Calculated Young's modulus, formation energy and longitudinal speed of sound of crystals that contain oxygen

For 17 crystals that contain oxygen, the Young's modulus, formation energy and longitudinal speed of sound were calculated with HSE06, using VASP, and are collected in the table below.

```json
[
  {"crystal": "Ca2SiGeO6", "structure": "Fm-3m", "Young's modulus (GPa)": 368, "formation energy (eV/atom)": -2.63, "longitudinal speed of sound (km/s)": 9.48},
  {"crystal": "CaGeO3", "structure": "cubic perovskite", "Young's modulus (GPa)": 330, "formation energy (eV/atom)": -2.30, "longitudinal speed of sound (km/s)": 8.65},
  {"crystal": "Sr2NbAlO6", "structure": "Fm-3m", "Young's modulus (GPa)": 289, "formation energy (eV/atom)": -3.15, "longitudinal speed of sound (km/s)": 7.85},
  {"crystal": "Ca2NbAlO6", "structure": "Fm-3m", "Young's modulus (GPa)": 285, "formation energy (eV/atom)": -3.11, "longitudinal speed of sound (km/s)": 8.86},
  {"crystal": "ZrSiO4", "structure": "I4_1/amd", "Young's modulus (GPa)": 280, "formation energy (eV/atom)": -3.34, "longitudinal speed of sound (km/s)": 8.94},
  {"crystal": "MgAl2O4", "structure": "spinel", "Young's modulus (GPa)": 273, "formation energy (eV/atom)": -3.15, "longitudinal speed of sound (km/s)": 9.83},
  {"crystal": "Ba2ZrTiO6", "structure": "Fm-3m", "Young's modulus (GPa)": 272, "formation energy (eV/atom)": -3.38, "longitudinal speed of sound (km/s)": 7.19},
  {"crystal": "ZrHfSiGeO8", "structure": "I-4m2", "Young's modulus (GPa)": 267, "formation energy (eV/atom)": -3.05, "longitudinal speed of sound (km/s)": 7.67},
  {"crystal": "Zr2SiGeO8", "structure": "I-4m2", "Young's modulus (GPa)": 257, "formation energy (eV/atom)": -3.02, "longitudinal speed of sound (km/s)": 8.37},
  {"crystal": "NbAlPb2O6", "structure": "Fm-3m", "Young's modulus (GPa)": 252, "formation energy (eV/atom)": -2.22, "longitudinal speed of sound (km/s)": 6.06},
  {"crystal": "ZrSiGeSnO8", "structure": "I-4m2", "Young's modulus (GPa)": 243, "formation energy (eV/atom)": -2.45, "longitudinal speed of sound (km/s)": 7.86},
  {"crystal": "Mg2AlGa3O8", "structure": "R-3m", "Young's modulus (GPa)": 235, "formation energy (eV/atom)": -2.48, "longitudinal speed of sound (km/s)": 8.05},
  {"crystal": "MgGa2O4", "structure": "spinel", "Young's modulus (GPa)": 224, "formation energy (eV/atom)": -2.27, "longitudinal speed of sound (km/s)": 7.63},
  {"crystal": "Sr2LuFeO6", "structure": "Fm-3m", "Young's modulus (GPa)": 206, "formation energy (eV/atom)": -2.47, "longitudinal speed of sound (km/s)": 6.32},
  {"crystal": "Y2O3", "structure": "P-3m1", "Young's modulus (GPa)": 134, "formation energy (eV/atom)": -3.73, "longitudinal speed of sound (km/s)": 6.25},
  {"crystal": "CuScO2", "structure": "R-3m", "Young's modulus (GPa)": 132, "formation energy (eV/atom)": -2.58, "longitudinal speed of sound (km/s)": 6.83},
  {"crystal": "YBiO3", "structure": "P3m1", "Young's modulus (GPa)": 114, "formation energy (eV/atom)": -2.38, "longitudinal speed of sound (km/s)": 4.74}
]
```

There is a general trend in the table. When the longitudinal speed of sound is higher, the Young's modulus is in most cases higher as well. The trend does not hold for Mg2AlGa3O8 and Ba2ZrTiO6. Although Mg2AlGa3O8 has the higher longitudinal speed of sound, 8.05 km/s compared with 7.19 km/s, its Young's modulus of 235 GPa is lower than that of Ba2ZrTiO6, 272 GPa. If we take only the 3 crystals that contain calcium, the mean Young's modulus is 328 GPa. The crystals outside this group give a mean of 227 GPa. The highest Young's modulus belongs to Ca2SiGeO6, at 368 GPa. The lowest Young's modulus belongs to YBiO3, at 114 GPa. Calculations of this kind do not show whether all of these crystals can be made, and some of them exist only on paper.